A table of electron affinity, band gap and ionisation energy for films with (010) faces

This table gathers electron affinity, band gap and ionisation energy for 9 films with (010) faces. All of them came from PBE+D3(BJ) calculations run in CP2K 2026.2. All crystal structures had been relaxed beforehand using PBEsol.

| crystal | crystal structure | film | electron affinity (eV) | band gap (eV) | ionisation energy (eV) |
|---|---|---|---|---|---|
| SiGeO4(010) | P2_1/c | 8.6 Å | 5.625 | 2.9 | 8.5 |
| SnSiO4(010) | Cmmm | 9.7 Å | 5.565 | 1.4 | 6.9 |
| Al2InP3(010) | Imm2 | 11.9 Å | 4.483 | 1.1 | 5.6 |
| MgZn2CdO4(010) | Cm | 8.3 Å | 4.327 | 1.4 | 5.7 |
| AgBi2S3Br(010) | P2_1/m | 10.0 Å | 4.204 | 1.1 | 5.3 |
| AlGa2As3(010) | Imm2 | 12.1 Å | 4.159 | 0.9 | 5.0 |
| Ge5Sn(010) | Imm2 | 12.4 Å, H-capped | 3.913 | 0.3 | 4.2 |
| AlInP2(010) | Cm | 10.0 Å | 3.860 | 1.6 | 5.5 |
| ZnCd3HgTe5(010) | Cm | 6.8 Å | 3.654 | 1.4 | 5.1 |

No crystal in the table exceeded the band gap of SiGeO4(010), which came to 2.9 eV, and none fell below the 0.3 eV of Ge5Sn(010). Where the ionisation energy was higher, the band gap was usually larger too. A counterexample came from Al2InP3(010) and ZnCd3HgTe5(010): with 5.6 eV the ionisation energy of Al2InP3(010) was higher than the 5.1 eV of ZnCd3HgTe5(010), but its band gap of 1.1 eV was smaller than 1.4 eV. The comparison of SnSiO4(010) with AlInP2(010) turned up a further case. The ionisation energy of SnSiO4(010) was higher (6.9 eV versus 5.5 eV), and yet the band gap of SnSiO4(010) was smaller (1.4 eV versus 1.6 eV). The 3 crystals that contain oxygen had a mean band gap of 1.9 eV, the rest one of 1.1 eV.